### Computed band gaps for crystals that contain phosphorus

The band gaps shown here for 10 crystals that contain phosphorus were not measured but calculated, with PW91 as implemented in Quantum ESPRESSO. The atomic positions and cell shapes were taken from an earlier relaxation with PBE. The mean atomic mass given in the table was not a result of the calculations but followed directly from the chemical formula.

| crystal | mean atomic mass (u) | band gap (eV) |
|---|---|---|
| Al4GaIn2P7 (Imm2) | 44.58 | 1.38 |
| BaCd2P2 (P-3m1) | 84.82 | 0.68 |
| TaW2MoP4 (P-6m2) | 96.06 | 0.00 |
| AlIn2As2P (P3m1) | 72.91 | 0.27 |
| NbP (wurtzite) | 61.94 | 0.00 |
| Li2BiPF12 (P-1) | 30.11 | 2.54 |
| Ga3InSb3P (R3m) | 90.03 | 0.00 |
| Al3As2P (Imm2) | 43.63 | 1.50 |
| In2PN (P3m1) | 68.66 | 0.00 |
| Al2In2SbAsP2 (Pmm2) | 67.78 | 0.49 |

In most cases, a higher mean atomic mass was accompanied by a smaller band gap. This did not hold for BaCd2P2 and NbP. The mean atomic mass of BaCd2P2, 84.82 u, exceeded that of NbP, 61.94 u, but the band gap of BaCd2P2 was larger, at 0.68 eV against 0.00 eV.